**Table of volumes per atom for crystals that contain hafnium**

Here are 11 crystals that contain hafnium. The columns show volumes per atom. These are calculated values. The method is LDA, and the program is SIESTA. One column is not computed: the mean atomic mass. It is taken from the formula.

```
crystal              mean atomic mass (u)  volume per atom (Å³)
HfTi7N8 (P2/m)                         39                 9.432
HfTiNb2C4 (C2/m)                       58                10.895
HfNb2CN2 (P3m1)                        67                10.891
Hf2Nb3N5 (I4/mmm)                      71                10.728
Hf2Ru3N5 (I4/mmm)                      73                10.152
HfCo2MoSi2 (Pmn2_1)                    75                12.794
HfMoN2 (P-6m2)                         76                10.540
HfNiRuSi2 (Cccm)                       79                13.907
HfS2 (CdI2 type)                       81                20.609
ZrHfSe2S2 (P-3m1)                      82                22.166
HfCoB (P-62m)                          83                11.158
```

- Among these crystals, ZrHfSe2S2 has the largest volume per atom. HfTi7N8 has the smallest one.
- A higher mean atomic mass mostly goes with a larger volume per atom. The link is not strict.
- Hf2Ru3N5 and HfTiNb2C4 break this trend. Hf2Ru3N5 has the higher mean atomic mass of the two, 73 u against 58 u. Yet its volume per atom is smaller: 10.152 Å³ against 10.895 Å³.
- HfMoN2 and HfNb2CN2 likewise go against the tendency. The mean atomic mass of HfMoN2 is 76 u, and that of HfNb2CN2 is 67 u. The higher mean atomic mass belongs to HfMoN2. Even so, HfMoN2 has the smaller volume per atom. Its value is 10.540 Å³, compared with 10.891 Å³ for HfNb2CN2.
- A similar mean atomic mass does not mean a similar volume per atom. ZrHfSe2S2 has 82 u and HfCoB has 83 u. Yet their volume per atom values are 22.166 Å³ and 11.158 Å³.